This table collects the elastic constant C11, mean nearest-neighbour distance and elastic constant C13 of 11 crystals that contain antimony. Each value was calculated in MACE with MACE-MPA-0+D3(BJ).

<table>
<tr><th>crystal</th><th>structure</th><th>C11 (GPa)</th><th>mean nearest-neighbour distance (Å)</th><th>C13 (GPa)</th></tr>
<tr><td>Al4SbAsP2</td><td>P-42m</td><td>116.8</td><td>2.417</td><td>71.9</td></tr>
<tr><td>Al7Sb3As4</td><td>R3m</td><td>116.0</td><td>2.500</td><td>48.6</td></tr>
<tr><td>Al2GaInSb4</td><td>P-42m</td><td>73.5</td><td>2.681</td><td>44.9</td></tr>
<tr><td>Ga5SbAs2P2</td><td>R3m</td><td>120.7</td><td>2.413</td><td>44.3</td></tr>
<tr><td>GaBSbP</td><td>P3m1</td><td>152.4</td><td>2.156</td><td>34.9</td></tr>
<tr><td>GaAlSb2</td><td>P3m1</td><td>94.0</td><td>2.654</td><td>32.6</td></tr>
<tr><td>Ga2In2Sb3As</td><td>R3m</td><td>86.7</td><td>2.659</td><td>30.6</td></tr>
<tr><td>Sb3AsTe4Se2</td><td>R3m</td><td>72.9</td><td>2.914</td><td>30.0</td></tr>
<tr><td>Sb2Te2Se</td><td>R3m</td><td>69.0</td><td>2.951</td><td>28.5</td></tr>
<tr><td>BiSbI6</td><td>P312</td><td>19.9</td><td>3.042</td><td>2.1</td></tr>
<tr><td>SnSb2O6</td><td>R3</td><td>61.4</td><td>2.048</td><td>2.0</td></tr>
</table>

Of all entries, Al4SbAsP2 shows the highest elastic constant C13 and SnSb2O6 the lowest, with values of 71.9 GPa and 2.0 GPa. For most pairs of crystals, the one with the higher elastic constant C13 also has the higher elastic constant C11.

The trend does not hold for Al7Sb3As4 and GaBSbP. Although the elastic constant C13 of Al7Sb3As4 is higher, at 48.6 GPa compared with 34.9 GPa, its elastic constant C11 is lower: 116.0 GPa against 152.4 GPa. A mean elastic constant C13 of 49.5 GPa is found for the 4 crystals that contain aluminium, compared with 24.6 GPa for the rest.